In the following table I have gathered the densities of states near the Fermi level of 8 crystals that contain carbon, which were obtained from PBEsol calculations carried out in Quantum ESPRESSO 7.5. Unlike the other columns, the mean atomic mass was not calculated but taken from the formula of each crystal.

\begin{tabular}{lrr}
\hline
crystal & mean atomic mass (u) & DOS within 0.2 eV of the Fermi level (states/eV per atom) \\
\hline
Si5C (Imm2) & 25.4 & 0.077 \\
Si4C (R-3m) & 24.9 & 0.166 \\
Si3Ge2PbC2 (Cm) & 57.6 & 0.254 \\
KTi2PC (P4mm) & 35.6 & 0.298 \\
Ge2C (Imma) & 52.4 & 0.358 \\
Ta2CrCN2 (Imm2) & 75.7 & 0.396 \\
HfNb2CN2 (Immm) & 67.4 & 0.407 \\
Hf6CO (P312) & 137.4 & 0.422 \\
\hline
\end{tabular}

There is a tendency in the table for a higher density of states near the Fermi level to go together with a higher mean atomic mass, even if not every crystal fits it. Si4C does not follow this trend, however: its density of states near the Fermi level is higher than that of Si5C (0.166 states/eV per atom against 0.077 states/eV per atom), yet its mean atomic mass, 24.9 u, is lower than the 25.4 u of Si5C. Of all the crystals in the table, Hf6CO has the highest density of states near the Fermi level at 0.422 states/eV per atom, while Si5C has the lowest density of states near the Fermi level at 0.077 states/eV per atom.